Calculated Debye temperature and elastic constant C13 of crystals that contain copper

Calculations with SevenNet-l3i5 in SevenNet provided the Debye temperature and elastic constant C13 for the 12 crystals that contain copper in the following table.

\begin{tabular}{lrrr}
\hline
crystal & structure & elastic Debye temperature (K) & C13 (GPa) \\
\hline
TlCu3O2 & R-3m & 138.92 & 43 \\
ZnCuTe2 & P3m1 & 141.32 & 33 \\
CuBr & wurtzite & 162.61 & 36 \\
Mn2AlInCd2Cu2 & P4mm & 241.68 & 71 \\
GaCuSO & P3m1 & 257.36 & 61 \\
Al2Cu3Ru3 & R-3m & 257.95 & 102 \\
CuIr & NiAs type & 304.12 & 145 \\
Al5CuRu & P-6m2 & 355.50 & 101 \\
CoCu & P-3m1 & 368.76 & 139 \\
CuRu3 & R-3m & 375.21 & 235 \\
Al2CoCu2 & R3m & 421.71 & 113 \\
Al3NiCu & P3m1 & 437.13 & 80 \\
\hline
\end{tabular}

Among these crystals, the highest Debye temperature belongs to Al3NiCu, at 437.13 K, and the lowest to TlCu3O2, at 138.92 K. Crystals with a higher elastic constant C13 mostly have a higher Debye temperature as well. Compared with Al3NiCu, CuIr has the higher elastic constant C13 (145 GPa against 80 GPa), but its Debye temperature, 304.12 K, is lower than the 437.13 K of Al3NiCu. Averaged over the 5 crystals that contain aluminium, the Debye temperature is 342.79 K, compared with 249.76 K for the rest.